Shear modulus, longitudinal speed of sound and band gap of crystals that contain indium

Below you'll find the shear modulus, longitudinal speed of sound and band gap of 9 crystals that contain indium. Everything was calculated in the unnamed plane-wave code at the PBEsol level.

| crystal | shear modulus (GPa) | longitudinal speed of sound (km/s) | band gap (eV) |
|---|---|---|---|
| In2AgBiSe2 (I-4m2) | 13.01 | 3.1 | 0.00 |
| GaIn3As4 (P3m1) | 27.57 | 4.1 | 0.00 |
| Al3InSe4 (Pm-3m) | 19.15 | 4.3 | 0.00 |
| Y3Mg2In (P-3m1) | 29.39 | 4.5 | 0.00 |
| Al2In3As5 (Imm2) | 31.27 | 4.6 | 0.41 |
| Mg2AlIn (P2/m) | 21.56 | 4.6 | 0.00 |
| In2Ru (P4/mmm) | 61.39 | 4.8 | 0.00 |
| Al2In4PN5 (P3m1) | 52.94 | 6.0 | 0.00 |
| YSc3InN5 (Imm2) | 129.94 | 8.1 | 0.48 |

The highest shear modulus in the table belongs to YSc3InN5, at 129.94 GPa, and the lowest to In2AgBiSe2, at 13.01 GPa. Roughly speaking, crystals with a higher shear modulus tend to have a higher longitudinal speed of sound too. One exception is Y3Mg2In against Mg2AlIn: Y3Mg2In has the higher shear modulus (29.39 GPa versus 21.56 GPa), but its longitudinal speed of sound is lower, 4.5 km/s versus 4.6 km/s. These calculations don't show which of the crystals can be made. A few of them are known only on paper.